### Crystals that contain germanium: mean nearest-neighbour distance and minimum direct gap

Here we give calculated mean nearest-neighbour distance and minimum direct gap for 10 crystals that contain germanium. All values come from r2SCAN runs in VASP.

```
crystal,structure,mean nearest-neighbour distance (Å),minimum direct gap (eV)
TaAlSiGeO8,I-4m2,1.7270,4.73
KSrGeO3F,P-6m2,2.0305,3.27
GeSnO4,C2,1.7864,3.17
Li2GeS3,Cmc2_1,2.2635,3.03
RbGeI3,R3m,3.0087,1.03
Tl2CdGeTe4,I-42m,2.8871,0.76
Si5Ge7,Pm,2.3902,0.75
ZnGeP2,P-4m2,2.3397,0.63
Si2Ge3Sn,I-4m2,2.4576,0.44
Ge6Te2SeS3,C2/m,2.6168,0.26
```

On the whole, entries whose minimum direct gap is larger show a smaller mean nearest-neighbour distance. Compare RbGeI3 and ZnGeP2: RbGeI3 has the larger minimum direct gap, 1.03 eV against 0.63 eV, yet its mean nearest-neighbour distance of 3.0087 Å is larger than the 2.3397 Å found for ZnGeP2. Of all entries, RbGeI3 has the largest mean nearest-neighbour distance, at 3.0087 Å, and TaAlSiGeO8 the smallest, at 1.7270 Å.